Here we turn to 6 crystals of space group R-3 that contain fluorine. Their minimum direct gap, maximum zone-centre phonon frequency without LO shift and formation energy, as listed in the table, come from calculations with HSE06 performed in the unnamed plane-wave code.

| crystal | minimum direct gap (eV) | max. phonon at Γ, no LO shift (cm⁻¹) | formation energy (eV/atom) |
|---|---|---|---|
| InPF6 | 6.10 | 820.7 | −2.57 |
| MgTiF6 | 6.94 | 683.1 | −3.67 |
| InAsF6 | 5.39 | 681.0 | −2.19 |
| MgHfF6 | 9.71 | 662.6 | −3.89 |
| MgZrF6 | 9.22 | 655.5 | −3.88 |
| InSbF6 | 4.97 | 633.5 | −2.29 |

Broadly speaking, minimum direct gap and formation energy move in opposite directions: the crystals whose minimum direct gap is larger mostly show a lower formation energy. Counter to this trend, the minimum direct gap of InAsF6 (5.39 eV) is larger than that of InSbF6 (4.97 eV), and yet the formation energy of InAsF6 (−2.19 eV/atom) is higher than that of InSbF6 (−2.29 eV/atom).

The 3 crystals that contain indium have a mean minimum direct gap of 5.49 eV, compared with 8.62 eV for the rest. Replacing one element by the next member below it in the same group, as in InPF6 6.10 eV, InAsF6 5.39 eV, InSbF6 4.97 eV, lowers the minimum direct gap at every step.